The following values of density of states near the Fermi level and mean nearest-neighbour distance were obtained by calculation for 15 crystals of three elements. All calculations used PBEsol as implemented in VASP 6.6.1.

| crystal | structure | DOS within 0.2 eV of the Fermi level (states/eV per atom) | mean nearest-neighbour distance (Å) |
|---|---|---|---|
| NiPt2Rh | P3m1 | 1.687 | 2.5895 |
| Ni2CuIr3 | P3m1 | 1.346 | 2.5480 |
| Hf6Ga2Fe | P-62m | 1.058 | 2.7088 |
| CoAgAu2 | C2/m | 1.015 | 2.6986 |
| Mn3NiN | P4/mmm | 0.902 | 2.0043 |
| Fe3Co2Pd | P4/mmm | 0.689 | 2.4533 |
| Ti2Cr2C3 | C2/m | 0.660 | 1.9775 |
| TiMo4N5 | R-3m | 0.608 | 2.1221 |
| PtTeS | Cm | 0.512 | 2.4910 |
| Au3Pd3Sn2 | P-6m2 | 0.483 | 2.8369 |
| CoAgSi2 | Pmc2_1 | 0.370 | 2.3223 |
| Al3Cu2Pt | P4/mmm | 0.270 | 2.5958 |
| In2Ag3Au3 | Pmm2 | 0.261 | 2.8608 |
| Zn4PdPt3 | Pmm2 | 0.239 | 2.6149 |
| Al3GaP4 | Pmm2 | 0.214 | 2.3397 |

Of all entries, In2Ag3Au3 has the largest mean nearest-neighbour distance (2.8608 Å) and Ti2Cr2C3 the smallest (1.9775 Å). No clear connection between the density of states near the Fermi level and the mean nearest-neighbour distance is apparent in these data.